### Computed maximum gap near the Fermi level, change in volume per atom, distance to the site's neighbours and substitution energy of point defects in crystals that contain silicon

For each of 10 point defects in crystals that contain silicon, the table gives the maximum gap near the Fermi level, change in volume per atom, distance to the site's neighbours and substitution energy as calculated with r2SCAN+rVV10 in the unnamed plane-wave code.

| crystal | crystal structure | defect | max. gap near the Fermi level (eV) | change in volume (%) | mean distance to neighbours (Å) | substitution energy (eV) |
|---|---|---|---|---|---|---|
| SiO2 | P4_2/mnm | N-doped, cell of 24 atoms | 4.6 | 0.92 | 1.805 | 4.697 |
| SiC | zinc blende | Fe-doped, cell of 54 atoms | 0.7 | 0.10 | 1.895 | 3.785 |
| Ca2SiO4 | I4/mmm | S-doped, cell of 35 atoms | 4.2 | 6.02 | 2.153 | 6.626 |
| Si3N4 | P6_3/m | S-doped, cell of 42 atoms | 3.6 | 2.83 | 2.164 | 6.102 |
| CdAg2SiS4 | Pmn2_1 | Ge-doped, cell of 32 atoms | 1.4 | 0.82 | 2.222 | 1.072 |
| Cd2Si2As3P | C2 | Se-doped, cell of 32 atoms | 1.1 | 1.46 | 2.590 | 0.776 |
| ZnGa2SiAs4 | I-42m | In-doped, cell of 40 atoms | 1.3 | 1.15 | 2.590 | 0.320 |
| SiS2 | CdI2 type | Br-doped, cell of 54 atoms | 1.6 | 1.15 | 2.627 | 0.673 |
| CdSiP2 | I-42d | Se-doped, cell of 40 atoms | 1.4 | 0.21 | 2.655 | 2.258 |
| SiBi4Te7 | P-3m1 | Sb-doped, cell of 48 atoms | 0.7 | -0.16 | 3.130 | 0.303 |

Of the crystals in the table, Sb-doped SiBi4Te7 has the largest distance to the site's neighbours, at 3.130 Å, and N-doped SiO2 has the smallest distance to the site's neighbours, at 1.805 Å. The distance to the site's neighbours and the substitution energy tend to move in opposite directions in this set. Against this trend, Se-doped CdSiP2 has a substitution energy of 2.258 eV, which is higher than the 0.320 eV of In-doped ZnGa2SiAs4, although its distance to the site's neighbours of 2.655 Å is larger than the 2.590 Å of In-doped ZnGa2SiAs4. S-doped Ca2SiO4 and N-doped SiO2 likewise do not follow the tendency. With 2.153 Å against 1.805 Å, S-doped Ca2SiO4 has the larger distance to the site's neighbours, while its substitution energy, 6.626 eV, is higher than the 4.697 eV of N-doped SiO2. All defects here are neutral. Their energies refer to atoms exchanged with the pure elements.